Below are the density and volume per atom of 11 crystals of space group R3m, as calculated using CHGNet 0.3.0 in the chgnet package. Unlike the other columns, the mean atomic mass is fixed by the formula and not calculated.

```
crystal,density (g/cm³),mean atomic mass (u),volume per atom (Å³)
GaAlP2,3.2,39.66,20.901
AlInAs2,4.6,72.91,26.287
Ga2AsP,4.6,61.34,22.046
GaAlN2,4.6,31.18,11.157
NaLiICl,3.2,48.07,25.221
Si2GeC,4.0,35.20,14.588
Ga5As2P3,4.5,59.14,21.802
KBrO3,3.0,33.40,18.582
GaAlSb2,4.7,85.06,29.879
GaAlAs2,4.3,61.64,23.635
Al5As3P2,3.2,42.16,22.207
```

The largest volume per atom belongs to GaAlSb2 (29.879 Å³) and the smallest to GaAlN2 (11.157 Å³). A higher mean atomic mass tends to go with a larger volume per atom, although not in every case. Ga2AsP and NaLiICl are an exception: the mean atomic mass of Ga2AsP is higher (61.34 u against 48.07 u), but its volume per atom of 22.046 Å³ is smaller than that of NaLiICl (25.221 Å³).